## Crystals of space group Pnma: band gaps from calculation

Listed here are 7 crystals of space group Pnma together with their band gaps, which were obtained from PBE+D4 calculations in CP2K 2026.2. Structural relaxation had been carried out separately with PBEsol, prior to the calculations reported here. The mean atomic mass is not a calculated result but follows directly from the chemical formula.

| crystal | mean atomic mass (u) | band gap (eV) |
|---|---|---|
| LaSi | 83.5 | 0.00 |
| CuAsS | 56.8 | 0.00 |
| Na2S | 26.0 | 2.24 |
| Li2HIO | 31.6 | 4.46 |
| CsCNO | 43.7 | 4.63 |
| CsSrBr3 | 92.0 | 4.69 |
| Ba2SiO4 | 52.4 | 4.99 |

A mean band gap of 4.69 eV is found for the 3 entries that contain oxygen, while the remaining entries give 1.73 eV. No clear relation between the mean atomic mass and the band gap is apparent in this table.

With PBE+D4, calculated band gaps are usually smaller than the measured values.